The band gaps of crystals that contain silicon

The table below lists the band gaps of 9 crystals that contain silicon, as calculated with WC in PySCF. The crystal structures had been relaxed with PBE before these calculations were made. The column of mean atomic mass followed from the formula alone and was not part of the calculated results.

| crystal | band gap (eV) | mean atomic mass (u) |
|---|---|---|
| Si3GeO8 (C2) | 4.675 | 23.7 |
| SiSn3O8 (Pmmm) | 0.600 | 42.7 |
| Si2Ge2Sn (R3m) | 0.000 | 64.0 |
| WMo3Si8 (Immm) | 0.000 | 58.0 |
| SiGe2Pb (P3m1) | 0.000 | 95.1 |
| Pd2Ir2SiGe (P3m1) | 0.000 | 116.3 |
| ZrSiO4 (F-43m) | 5.163 | 30.6 |
| Si6GeSn (P-42m) | 0.146 | 45.0 |
| SiGe3C4 (P-43m) | 1.768 | 36.8 |

A lower mean atomic mass was usually found in the crystals whose band gap was larger. One exception was ZrSiO4, whose band gap of 5.163 eV was larger than the 4.675 eV of Si3GeO8, while its mean atomic mass, 30.6 u, was higher than that of Si3GeO8, 23.7 u.